# A comparison of volume per atom and density among crystals that contain platinum

The entries of the following table give the volume per atom and density of 13 crystals that contain platinum, as computed with rev-vdW-DF2 in VASP 6.6.1.

```
crystal             volume per atom (Å³)  density (g/cm³)
PtSn4Te10 (P-3m1)                   29.8              7.2
Pt4Te5SeS2 (P3m1)                   23.2              9.3
PdPtTeSe3 (P2_1)                    22.8              8.1
PdPtTeSe3 (Pc)                      22.7              8.1
Pt2Mo2Te3Se4S (Pm)                  22.6              8.0
Zr2PtS6 (P-31m)                     21.6              4.9
PtSe (R-3m)                         19.9             11.4
Pt2SeS3 (P-3m1)                     18.9              8.3
Pt3SeS5 (P3m1)                      18.6              8.2
GaInAgPt (F-43m)                    17.9             11.3
Nb2PtRu (P4/mmm)                    16.0             12.5
FePt3 (Cu3Au type)                  14.7             18.1
Ni4Cu5Pt (P4/mmm)                   11.7             10.6
```

At 29.8 Å³, the volume per atom of PtSn4Te10 is largest among these crystals, and at 11.7 Å³, that of Ni4Cu5Pt is smallest. The volume per atom and the density broadly move in opposite directions. Where the volume per atom is larger, the density is usually lower. A counterexample is provided by Pt4Te5SeS2, whose volume per atom of 23.2 Å³ is larger than the 21.6 Å³ of Zr2PtS6, while its density of 9.3 g/cm³ is higher than that of Zr2PtS6, which is 4.9 g/cm³. The larger volume per atom of Pt4Te5SeS2 would by itself make it less dense than Zr2PtS6. Its atoms, however, are heavier on average (130.12 u against 63.32 u), and this more than compensates, so that Pt4Te5SeS2 ends up with the higher density. Another such case concerns PtSe and Pt3SeS5. Of the two, PtSe has the larger volume per atom, 19.9 Å³ as opposed to 18.6 Å³. Even so, its density is higher, with 11.4 g/cm³ for PtSe and 8.2 g/cm³ for Pt3SeS5. Why is PtSe denser than Pt3SeS5, when its volume per atom is larger? The explanation lies in the masses: the atoms of PtSe weigh 137.03 u on average, those of Pt3SeS5 only 91.61 u, and since density is mean atomic mass over volume per atom, this difference decides the outcome. Separating the table into the 5 crystals that contain tellurium and the rest gives mean values of the volume per atom of 24.2 Å³ and 17.4 Å³ respectively.